# Computed mean nearest-neighbour distance, band gap, formation energy and effective hole mass for crystals that contain aluminium

The table covers 16 crystals that contain aluminium. Each row gives the mean nearest-neighbour distance, band gap, formation energy and effective hole mass as calculated with r2SCAN in VASP. Whether every one of these crystals can actually be made is not something these calculations tell you. Some are known only on paper.

| crystal | mean nearest-neighbour distance (Å) | band gap (eV) | formation energy (eV/atom) | hole mass (mₑ) |
|---|---|---|---|---|
| HfAl2O5 (Cmcm) | 1.876 | 5.9 | −3.489 | 1.1 |
| LaMgAlO4 (I4mm) | 1.876 | 3.2 | −2.736 | 2.0 |
| NbAlPb2O6 (Fm-3m) | 2.104 | 2.9 | −2.412 | 0.5 |
| Sc2Al3InN6 (Cm) | 2.072 | 2.2 | −1.337 | 0.8 |
| YAl2N3 (C2/c) | 2.023 | 2.1 | −1.400 | 0.5 |
| GaAlP2 (P-4m2) | 2.365 | 1.9 | −0.631 | 0.3 |
| Al8Ga2SbAs5P4 (C2) | 2.423 | 1.5 | −0.575 | 0.3 |
| AlGa2InS6 (R3) | 2.402 | 1.5 | −0.794 | 0.6 |
| Y2Sc4Al3InN10 (C2/m) | 2.159 | 1.4 | −1.585 | 0.6 |
| AlB2As2P (P3m1) | 2.082 | 1.0 | −0.187 | 0.3 |
| Sc5Al3N8 (C2/m) | 2.136 | 0.9 | −1.841 | 0.4 |
| Al4Sb3As (Amm2) | 2.577 | 0.8 | −0.319 | 0.2 |
| Al12Sb2AsP9 (Cm) | 2.393 | 0.8 | −0.608 | 0.3 |
| AlGaIn2Sb4 (I-42m) | 2.719 | 0.5 | −0.231 | 0.1 |
| AlGa3Sb3P (R3m) | 2.512 | 0.3 | −0.267 | 0.1 |
| Al4In2P5N (Cm) | 2.253 | 0.3 | −0.543 | 0.3 |

The effective hole mass and the formation energy tend to move in opposite directions in this table. Sc2Al3InN6 and NbAlPb2O6 go against this: the effective hole mass of Sc2Al3InN6 is larger (0.8 mₑ against 0.5 mₑ), yet its formation energy is higher (−1.337 eV/atom against −2.412 eV/atom). For the 3 crystals that contain oxygen, the mean formation energy comes to −2.879 eV/atom, compared with −0.794 eV/atom for all other entries.